# Calculated mean nearest-neighbour distance, elastic constant C12, formation energy and Young's modulus for crystals of three elements

This page lists the mean nearest-neighbour distance, elastic constant C12, formation energy and Young's modulus of 12 crystals of three elements. I calculated all values with MACE-MPA-0 in MACE 0.3.16.

```
crystal            mean nearest-neighbour distance (Å)  C12 (GPa)  formation energy (eV/atom)  Young's modulus (GPa)
Nb5VN6 (P-6)                                     2.073     242.53                     -0.8984                  226.2
MgCuO2 (P-4m2)                                   1.969     203.01                     -1.6265                   96.5
TiCo2Ir (P4/mmm)                                 2.620     193.36                     -0.4184                  258.9
MnGaCo2 (Heusler)                                2.487     138.83                     -0.2573                  236.9
MgCo6Si6 (P6/mmm)                                2.358     112.53                     -0.4249                  233.8
Hf2VRh (P4/mmm)                                  2.842     101.51                     -0.4418                  164.9
Al6Ni3Ag (P-3m1)                                 2.485      83.04                     -0.4170                  177.1
Al6NiAg3 (P-3m1)                                 2.563      70.63                     -0.1007                   68.2
In2Ni3Au (I4mm)                                  2.559      65.70                     -0.0373                   52.9
MgZn5S6 (R3)                                     2.367      52.88                     -0.9104                   74.6
Y2Te2Se (P-6m2)                                  2.970      47.01                     -1.4079                   42.3
Na5Ag3O4 (I4/mmm)                                2.217      18.15                     -0.9278                   63.3
```

The highest elastic constant C12 in the table belongs to Nb5VN6 (242.53 GPa), the lowest to Na5Ag3O4 (18.15 GPa). Where the Young's modulus is higher, the elastic constant C12 is usually higher too. MgCo6Si6 does not fit the trend. Compared with MgCuO2, its Young's modulus is higher (233.8 GPa against 96.5 GPa), while its elastic constant C12 is lower (112.53 GPa against 203.01 GPa). Mean elastic constant C12: 57.27 GPa for the 3 crystals that contain silver, 128.60 GPa for all others.